The density of states near the Fermi level and work function of 18 films with (100) faces, calculated at the PBE level with Quantum ESPRESSO 7.5, are listed in the table. The geometries used here were obtained from an earlier relaxation with PBEsol.

```
crystal           crystal structure                    film  DOS within 0.2 eV of the Fermi level (states/eV per atom)  work function (eV)
CoNiSi4(100)                   C2/m                  12.3 Å                                                      0.254               4.885
PtSi(100)                      Pnma                  11.2 Å                                                      0.281               4.990
NiAs2(100)                     Pnnm                  11.8 Å                                                      0.326               4.716
Ti7C2N5(100)                   C2/m                   9.4 Å                                                      0.336               3.000
ZnCu2(100)                   I4/mmm                   6.6 Å                                                      0.353               4.209
PdPtSi2(100)                 Pmn2_1                   7.1 Å                                                      0.384               4.806
Li2InAu(100)                      –  7 Å, Li at the surface                                                      0.488               3.490
TiSi(100)                      Pnma                  12.9 Å                                                      0.530               2.929
ZrSi(100)                      Pnma                   6.9 Å                                                      0.554               2.721
RuO2(100)                    rutile                  11.2 Å                                                      0.582               5.625
NbVS4(100)                     Cmmm                  16.4 Å                                                      0.731               5.256
Zr3Ta5Nb2N5(100)                  –  8 Å, Nb at the surface                                                      0.770               4.112
IrO2(100)                         –  11 Å, O at the surface                                                      0.793               6.027
HfTiN(100)                   Pmn2_1                   9.4 Å                                                      0.794               3.265
Ru2SiGe(100)                 Pmn2_1                   8.9 Å                                                      0.818               4.507
TiMoSi2(100)                 Pmn2_1                   3.9 Å                                                      0.877               4.447
ScSi(100)                      Cmcm                   7.9 Å                                                      0.946               3.966
TaW(100)                          –  11 Å, W at the surface                                                      0.950               4.054
```

Among the crystals listed, IrO2(100) exhibits the largest work function, at 6.027 eV, while ZrSi(100) exhibits the smallest, at 2.721 eV. A clear connection between work function and density of states near the Fermi level cannot be established from these data. Averaged over the 4 crystals that contain titanium, the work function amounts to 3.410 eV. The average over the rest of the table is 4.526 eV.